Results for crystals of space group P6_3: density and static permittivity

Using VASP, PBEsol calculations were carried out for 7 crystals of space group P6_3. The table holds their calculated density and static permittivity.

```
crystal,density (g/cm³),static relative permittivity
LiS3I,2.29,60.45
LuH3O3,6.70,19.78
YH3O3,4.00,16.54
LaH3O3,4.63,16.38
LiIO3,4.72,8.89
KAlSiO4,2.59,6.79
CsNaBeF4,3.22,5.28
```

The highest density in the table belonged to LuH3O3 (6.70 g/cm³), the lowest to LiS3I (2.29 g/cm³). No clear relation between the static permittivity and the density appeared in this table. Averaged over the 3 crystals that contain hydrogen, the density was 5.11 g/cm³, against 3.21 g/cm³ for the rest.